Here is a table of 7 crystals of space group Pm that contain sulfur with their density of states near the Fermi level, volume per atom, lattice parameter b and formation energy, all calculated with rev-vdW-DF2 in CP2K 2026.2.

```
crystal    DOS within 0.2 eV of the Fermi level (states/eV per atom)  volume per atom (Å³)  b (Å)  formation energy (eV/atom)
ZrSnSe2S2                                                        0.2                 25.25   3.74                      -0.892
HfPtTe2S2                                                        0.1                 24.56   3.82                      -0.850
TaSnSe2S2                                                        0.4                 24.39   3.65                      -0.703
NbInSe2S2                                                        0.2                 24.20   3.63                      -0.705
TiSnSe2S2                                                        0.2                 23.50   3.59                      -0.766
NbWS4                                                            0.4                 18.38   3.25                      -1.167
ReMoS4                                                           0.5                 17.79   3.15                      -0.759
```

- On the whole, the volume per atom rises along with the lattice parameter b: where the lattice parameter b is larger, the volume per atom is usually larger too.
- HfPtTe2S2 and ZrSnSe2S2 are a case where the trend breaks. Although HfPtTe2S2 has the larger lattice parameter b, at 3.82 Å versus 3.74 Å, its volume per atom is smaller, at 24.56 Å³ versus 25.25 Å³.
- The lattice parameter b is largest for HfPtTe2S2, with 3.82 Å, and smallest for ReMoS4, with 3.15 Å.